For 15 crystals of space group P-3m1 we compute the densities of states near the Fermi level with PBE in CP2K 2026.2. The table gives the values. Before these calculations, we relax the crystal structures with PBEsol. We take the mean atomic mass directly from the formula, not from the calculations.

<table>
<tr><th>crystal</th><th>DOS within 0.2 eV of the Fermi level (states/eV per atom)</th><th>mean atomic mass (u)</th></tr>
<tr><td>VCo2N3</td><td>0.907</td><td>35</td></tr>
<tr><td>Ti2NbAl3</td><td>0.633</td><td>45</td></tr>
<tr><td>Pd3PtTe4</td><td>0.499</td><td>128</td></tr>
<tr><td>SrV2As2</td><td>0.489</td><td>68</td></tr>
<tr><td>Au3Bi2</td><td>0.483</td><td>202</td></tr>
<tr><td>MgHfHg2Se4</td><td>0.459</td><td>115</td></tr>
<tr><td>ZnNiSn2</td><td>0.386</td><td>90</td></tr>
<tr><td>TiNbN2</td><td>0.375</td><td>42</td></tr>
<tr><td>Ti2TaC2N</td><td>0.343</td><td>52</td></tr>
<tr><td>Zr3CN2</td><td>0.296</td><td>52</td></tr>
<tr><td>Ti2TaC3</td><td>0.252</td><td>52</td></tr>
<tr><td>Ga3Pt2</td><td>0.226</td><td>120</td></tr>
<tr><td>In3Pt2</td><td>0.221</td><td>147</td></tr>
<tr><td>Al3Pt2</td><td>0.173</td><td>94</td></tr>
<tr><td>HfTi2C3</td><td>0.145</td><td>52</td></tr>
</table>

We find no clear connection between the density of states near the Fermi level and the mean atomic mass here.